Crystals that contain tungsten compared by density of states near the Fermi level and Fermi velocity

This table covers 15 crystals that contain tungsten. Its columns give the density of states near the Fermi level and Fermi velocity, computed with PBEsol using FLEUR. The atoms were not relaxed in these runs. That step had been done before, with r2SCAN.

| crystal | DOS within 0.2 eV of the Fermi level (states/eV per atom) | mean Fermi velocity (×10⁵ m/s) |
|---|---|---|
| TiW (CsCl type) | 1.67 | 4.5 |
| AlRu2W (Heusler) | 1.17 | 2.4 |
| CuIrWMo (Pmm2) | 0.68 | 4.0 |
| Cu2W (P6/mmm) | 0.90 | 2.7 |
| WB (Cmcm) | 0.40 | 6.6 |
| AlCu2W (P4/mmm) | 0.25 | 6.8 |
| VWC2 (P-6m2) | 0.51 | 4.7 |
| IrW (Cmmm) | 0.73 | 4.1 |
| VW3 (Cmmm) | 0.49 | 6.1 |
| TaWAs2 (Pmm2) | 0.42 | 4.2 |
| TiIrWMo (F-43m) | 0.76 | 3.6 |
| ZrWC (P3m1) | 0.55 | 2.1 |
| AlRhRuW (P4mm) | 0.61 | 5.1 |
| Al2WMo (C2/m) | 0.52 | 6.4 |
| W2Mo (Fmmm) | 0.50 | 7.7 |

Now compare the density of states near the Fermi level with the Fermi velocity. Crystals whose density of states near the Fermi level is higher mostly have a lower Fermi velocity. This is a tendency, not a strict rule. Not every pair follows this. For TiW, the density of states near the Fermi level is 1.67 states/eV per atom, above the 0.55 states/eV per atom of ZrWC. But the Fermi velocity of TiW is 4.5 ×10⁵ m/s, which is higher than the 2.1 ×10⁵ m/s of ZrWC.